Using PBE in VASP 6.6.1, we obtained the band gaps of 7 crystals of space group R-3m that contain oxygen. The table shows them. Before these calculations, all structures had been relaxed with PBEsol. The column for mean atomic mass is derived from the formula rather than calculated. Band gaps calculated with PBE tend to be too small.

```
crystal  band gap (eV)  mean atomic mass (u)
AuSbO2            0.00                    88
AuAsO2            0.33                    76
MgRe4O8           0.00                    69
AuPO2             0.00                    65
CoAgO2            0.36                    50
MgZnO2            2.64                    30
MgO2              2.47                    19
```

The band gap largely runs against the mean atomic mass. Crystals with a higher mean atomic mass mostly show a smaller band gap. An exception is AuAsO2. Its mean atomic mass of 76 u is higher than the 65 u of AuPO2. Its band gap of 0.33 eV is larger than the 0.00 eV of AuPO2. The 3 crystals that contain magnesium have a mean band gap of 1.70 eV. The others have a mean of 0.17 eV.